### A table of volume per atom, density and density of states near the Fermi level for crystals of space group I4/mmm

The table below lists volume per atom, density and density of states near the Fermi level for 10 crystals of space group I4/mmm. All values were calculated with rVV10 in VASP 6.6.1.

```
crystal     volume per atom (Å³)  density (g/cm³)  DOS within 0.2 eV of the Fermi level (states/eV per atom)
MoSi2                     13.779            6.111                                                      0.090
Hf2CS2                    20.733            6.938                                                      0.117
Al2Pt                     15.622            8.824                                                      0.250
Al2Cu                     14.715            4.420                                                      0.348
Ti2CS2                    17.895            3.190                                                      0.366
TiAl3                     15.854            3.373                                                      0.438
InAg4Sn2Sb                25.098            7.488                                                      0.514
LaNi2Si2                  16.711            6.210                                                      0.768
Al2Mo                     15.569            5.330                                                      0.944
InCo2Ni                   13.414            9.018                                                      1.335
```

Here the density of states near the Fermi level and the volume per atom appear largely unrelated. In this set, the volume per atom spans 13.414 Å³ (InCo2Ni) to 25.098 Å³ (InAg4Sn2Sb).